Here you find calculated net spin moments per atom for 11 crystals that contain fluorine. The method is r2SCAN, and the program is VASP. Structure relaxation was a separate step. It used another method, PBE+U. The mean atomic mass does not come from the calculations. You can get it from the formula alone.

```
crystal      structure  mean atomic mass (u)  net moment per atom (μB)
LiTl2FeF6        Fm-3m                  58.6                      0.00
Cs2V2O3F2         C2/m                  50.4                      0.00
LiNiHgF6         P-31c                  42.2                      0.00
CsMgCrF6          Imma                  35.9                      0.33
KBe3NiF9         P-6c2                  21.1                      0.14
Li3Ni3OF7          R3m                  24.7                      0.43
V4Pb2O9F2         C2/m                  47.1                      0.00
RbNa3Mn2F12      P-4m2                  27.3                      0.33
NaV2PbF9          C2/c                  38.7                      0.31
KNiF4             C2/m                  29.0                      0.08
In2CoF8         P2_1/c                  40.1                      0.27
```

Crystals with a larger net spin moment per atom tend to have a lower mean atomic mass. Compare CsMgCrF6 (net spin moment per atom 0.33 μB, mean atomic mass 35.9 u) with KBe3NiF9 (net spin moment per atom 0.14 μB, mean atomic mass 21.1 u). CsMgCrF6 has the larger net spin moment per atom, yet the higher mean atomic mass. NaV2PbF9 and KNiF4 are also an exception. NaV2PbF9 has the larger net spin moment per atom (0.31 μB against 0.08 μB). But its mean atomic mass is higher: 38.7 u against 29.0 u.